For 13 point defects in crystals that contain titanium, the distance to the site's neighbours, change in volume per atom and density of states near the Fermi level were calculated with PBE in Quantum ESPRESSO 7.5 and collected in the table below.

```
crystal	crystal structure	defect	mean distance to neighbours (Å)	change in volume (%)	DOS within 0.4 eV of the Fermi level (states/eV per atom)
Hf3TiC2N2	P4mm	F-doped, cell of 32 atoms	2.4650	1.259	0.259
Zr3Ti2Si3	P6_3/mcm	Hf-doped, cell of 32 atoms	3.1300	-0.227	0.602
TiCoNiSi3	R3m	Sc-doped, −1% biaxial strain in the (0001) plane, cell of 24 atoms	2.6627	0.946	0.444
Ti4C3N	R-3m	S-doped, cell of 32 atoms	2.3362	3.438	0.236
Ti2V2Si7Ge	C2	14.3% Cu	2.6328	0.864	0.529
Hf2Ti3C5	R-3m	11.1% W	2.1881	-0.145	0.211
Ti3Ir	Pm-3n	12.5% Cd	2.9058	1.558	1.301
TiNb2Mo2N5	P3m1	25% V	2.1210	-1.398	0.343
TiAl	Pmmm	16.7% Zn	2.8695	-1.175	0.825
ZrTi4N5	Immm	25% Bi	2.4000	14.462	0.396
Ti2Al3Ru3	P-4m2	Pt-doped, cell of 32 atoms	2.8084	0.445	0.638
HfTi3N4	P4/mmm	6.25% C	2.1144	0.317	0.403
Hf3TiCN3	R3m	16.7% B	2.2841	2.297	0.309
```

The table showed a tendency for crystals of higher density of states near the Fermi level to have a larger distance to the site's neighbours. An exception was HfTi3N4 with 6.25% C: its density of states near the Fermi level of 0.403 states/eV per atom was higher than the 0.259 states/eV per atom of F-doped Hf3TiC2N2, yet its distance to the site's neighbours, 2.1144 Å, was smaller than that of F-doped Hf3TiC2N2, 2.4650 Å. The 4 crystals that contain carbon had a mean density of states near the Fermi level of 0.254 states/eV per atom, the others a mean of 0.609 states/eV per atom. Of the crystals listed, Ti3Ir with 12.5% Cd had the highest density of states near the Fermi level, 1.301 states/eV per atom, and Hf2Ti3C5 with 11.1% W had the lowest density of states near the Fermi level, 0.211 states/eV per atom.